**Bulk modulus and lattice parameter b of crystals of space group Immm that contain nitrogen**

For 8 crystals of space group Immm that contain nitrogen, the bulk modulus and lattice parameter b given below were obtained from SevenNet-0 calculations performed in SevenNet 0.13.0.

```
crystal,bulk modulus (GPa),b (Å)
Zr4NbN5,276.2,4.59
Zr2Ti2CrN5,252.4,4.41
Sc4AlN5,211.8,4.48
Sc4GaN5,206.4,4.47
YSc2N3,199.3,4.67
YSc2Ga2N5,197.4,4.58
Y3In2N5,158.4,4.81
Lu2YN3,156.9,4.81
```

The data show a tendency for the bulk modulus to be lower in crystals whose lattice parameter b is larger. The tendency does not hold for Zr4NbN5 relative to Sc4GaN5: with 4.59 Å against 4.47 Å, Zr4NbN5 has the larger lattice parameter b, but its bulk modulus of 276.2 GPa is higher than that of Sc4GaN5, 206.4 GPa. Although the lattice parameter b of Zr4NbN5 (4.59 Å) is close to that of YSc2Ga2N5 (4.58 Å), the bulk modulus is 276.2 GPa for Zr4NbN5 and 197.4 GPa for YSc2Ga2N5.